Calculated formation energy and mean nearest-neighbour distance for crystals of space group I4/mmm

I ran 14 crystals of space group I4/mmm through UPET 0.3.1 at the PET-OMat-S level. The table gives their formation energy and mean nearest-neighbour distance.

| crystal | formation energy (eV/atom) | mean nearest-neighbour distance (Å) |
|---|---|---|
| V8Au | -0.05 | 2.550 |
| Zr4HfTi2WN8 | -1.54 | 2.236 |
| Nb3CN2 | -0.83 | 2.174 |
| Al2Ni5Cu | -0.42 | 2.508 |
| Sc2AlN3 | -1.63 | 2.100 |
| RuSi2 | -0.20 | 2.500 |
| Ni8Cu2Ag2SnSb3 | -0.05 | 2.594 |
| Sc4InN5 | -1.50 | 2.242 |
| YAl8Au4 | -0.37 | 2.708 |
| BaCrSb2 | -0.38 | 3.073 |
| Sc2TiS4Cl2 | -1.54 | 2.427 |
| Ti2NiSi6 | -0.35 | 2.452 |
| ZrCu2Si2 | -0.49 | 2.435 |
| NdPt2Si2 | -1.03 | 2.597 |

The mean nearest-neighbour distance is almost equal for Ni8Cu2Ag2SnSb3 (2.594 Å) and NdPt2Si2 (2.597 Å). The formation energy is not. It is -0.05 eV/atom for Ni8Cu2Ag2SnSb3 and -1.03 eV/atom for NdPt2Si2. Crystals with a larger mean nearest-neighbour distance mostly have a higher formation energy as well. It's a tendency, not a rule. It doesn't hold for every pair. NdPt2Si2 has a mean nearest-neighbour distance of 2.597 Å and Ti2NiSi6 one of 2.452 Å. Still, the formation energy of NdPt2Si2 (-1.03 eV/atom) is lower than that of Ti2NiSi6 (-0.35 eV/atom).

Keep in mind that some of these crystals exist only on paper. The calculations do not tell us whether all of them can be made.